The values below are calculated with PBE+U in VASP and cover the net spin moment per atom, formation energy and band gap on the k-point mesh of 9 crystals of space group C2/m. Gaps under 0.1 eV are given as zero. The calculations do not produce the mean atomic mass, which follows from the chemical formula.

| crystal | mean atomic mass (u) | net moment per atom (μB) | formation energy (eV/atom) | gap on the k-point mesh (eV) |
|---|---|---|---|---|
| EuGd2Pd9As6 | 104.10 | 0.40 | -0.769 | 0.00 |
| Li3V2CuO6 | 23.52 | 0.17 | -2.178 | 0.16 |
| Na2V2NiF14 | 24.87 | 0.10 | -2.670 | 0.18 |
| BaV4O8 | 36.08 | 0.15 | -2.640 | 0.94 |
| Rb2Co2Bi2O7 | 62.98 | 0.00 | -1.536 | 1.30 |
| Cs4Rb2Co2O5 | 69.26 | 0.00 | -1.368 | 1.51 |
| Cs2V6O13 | 37.12 | 0.00 | -2.421 | 1.53 |
| MgV2Co2O8 | 28.62 | 0.46 | -2.180 | 2.16 |
| RbLaNiO3 | 55.18 | 0.00 | -2.245 | 2.65 |

Of all crystals listed, EuGd2Pd9As6 shows the highest formation energy, at -0.769 eV/atom, while Na2V2NiF14 shows the lowest, at -2.670 eV/atom. Crystals with a higher formation energy tend to have a higher mean atomic mass as well, although the trend is not strict. The tendency does not hold for Li3V2CuO6 and BaV4O8. With a formation energy of -2.178 eV/atom, Li3V2CuO6 exceeds BaV4O8 (-2.640 eV/atom) in this respect, but its mean atomic mass of 23.52 u is lower than that of BaV4O8, which is 36.08 u. Separating the 5 crystals that contain vanadium from the rest gives mean values of formation energy of -2.418 eV/atom and -1.480 eV/atom, respectively.